Calculated mean nearest-neighbour distance and density of states near the Fermi level for a set of crystals of space group P4mm

The table below lists the mean nearest-neighbour distance and density of states near the Fermi level of 9 crystals of space group P4mm. All values were calculated with rev-vdW-DF2 in CP2K 2026.2.

```json
[
  {"crystal": "CuSn3O4", "mean nearest-neighbour distance (Å)": 2.1631, "DOS within 0.2 eV of the Fermi level (states/eV per atom)": 0.21},
  {"crystal": "V2TeI2O", "mean nearest-neighbour distance (Å)": 2.5377, "DOS within 0.2 eV of the Fermi level (states/eV per atom)": 0.96},
  {"crystal": "Sb4PI", "mean nearest-neighbour distance (Å)": 2.8424, "DOS within 0.2 eV of the Fermi level (states/eV per atom)": 0.51},
  {"crystal": "NiPtSi2", "mean nearest-neighbour distance (Å)": 2.3699, "DOS within 0.2 eV of the Fermi level (states/eV per atom)": 0.27},
  {"crystal": "Al5Ni3CuRu", "mean nearest-neighbour distance (Å)": 2.5267, "DOS within 0.2 eV of the Fermi level (states/eV per atom)": 0.33},
  {"crystal": "ScInPI", "mean nearest-neighbour distance (Å)": 2.8631, "DOS within 0.2 eV of the Fermi level (states/eV per atom)": 0.09},
  {"crystal": "Cd3SnTe2Se2", "mean nearest-neighbour distance (Å)": 2.9108, "DOS within 0.2 eV of the Fermi level (states/eV per atom)": 0.25},
  {"crystal": "CuSnO2", "mean nearest-neighbour distance (Å)": 2.0526, "DOS within 0.2 eV of the Fermi level (states/eV per atom)": 0.30},
  {"crystal": "Ba2VSbN4", "mean nearest-neighbour distance (Å)": 2.1885, "DOS within 0.2 eV of the Fermi level (states/eV per atom)": 0.23}
]
```

The mean nearest-neighbour distance ranges from 2.0526 Å for CuSnO2 to 2.9108 Å for Cd3SnTe2Se2. The density of states near the Fermi level does not follow the mean nearest-neighbour distance in any recognizable way across the crystals listed. The crystals Sb4PI and ScInPI are almost equal in mean nearest-neighbour distance (2.8424 Å and 2.8631 Å) but distinctly different in density of states near the Fermi level (0.51 states/eV per atom and 0.09 states/eV per atom).